Crystals that contain antimony: minimum direct gaps from calculation

Using VASP 6.6.1, the minimum direct gaps of the 15 crystals that contain antimony collected in this table were computed with HSE06. Prior to computing the properties, each structure was relaxed with PBEsol. Unlike the other columns, the mean atomic mass comes from the formula alone, not from the calculations.

```
crystal          structure  mean atomic mass (u)  minimum direct gap (eV)
ZnSb                  Pbca                 93.57                     1.13
Al2In4Sb3As3          P3m1                 91.94                     0.29
TiRhSb        half-Heusler                 90.85                     2.45
BaMg2Sb2             P-3m1                 85.89                     2.20
Al2GaSb2As            P3m1                 73.69                     0.35
AlGa2SbAs2            Imm2                 73.01                     1.26
LiSbSe2               P3m1                 71.66                     0.65
AlBSb2               P-4m2                 70.33                     0.59
Al4Sb3P              P-43m                 63.02                     1.58
Al4SbAs3                Cm                 56.81                     1.89
PbSbAsO6              P312                 55.54                     3.65
CrSbO3                 R3c                 44.35                     3.77
NaLi5Sb2              P3m1                 37.65                     2.08
InSi2SbO8            I-4m2                 35.06                     2.89
Li2SbPO6               R-3                 26.26                     3.96
```

In most cases, a higher mean atomic mass goes together with a smaller minimum direct gap. Compared with AlBSb2, TiRhSb has a higher mean atomic mass (90.85 u vs. 70.33 u) and still a larger minimum direct gap (2.45 eV vs. 0.59 eV), contrary to the trend.

Calculations of this kind do not show whether all of these crystals can be made, and some of them exist only on paper.